## Crystals of space group P-43m that contain tellurium compared by lattice parameter a, band gap and density

The table lists the lattice parameter a, band gap and density of 10 crystals of space group P-43m that contain tellurium, calculated with PBE in VASP.

| crystal | a (Å) | band gap (eV) | density (g/cm³) |
|---|---|---|---|
| MgCd3Te4 | 6.596 | 1.01 | 5.051 |
| PdTe5 | 6.258 | 0.00 | 5.052 |
| Bi4Te3 | 6.500 | 0.00 | 7.368 |
| HgTe | 6.155 | 0.00 | 9.351 |
| Be3IrTe4 | 5.557 | 0.00 | 7.061 |
| Be4TeSe3 | 5.322 | 2.03 | 4.413 |
| ZnBe3Te4 | 5.763 | 1.87 | 5.229 |
| Cd3HgTe4 | 6.627 | 0.19 | 5.982 |
| Te4O | 4.977 | 0.00 | 7.092 |
| Mg3BeTe4 | 6.304 | 2.32 | 3.926 |

Cd3HgTe4 has the largest lattice parameter a in the table, 6.627 Å. Te4O has the smallest lattice parameter a, 4.977 Å. Across this table, band gap and lattice parameter a vary without a clear connection.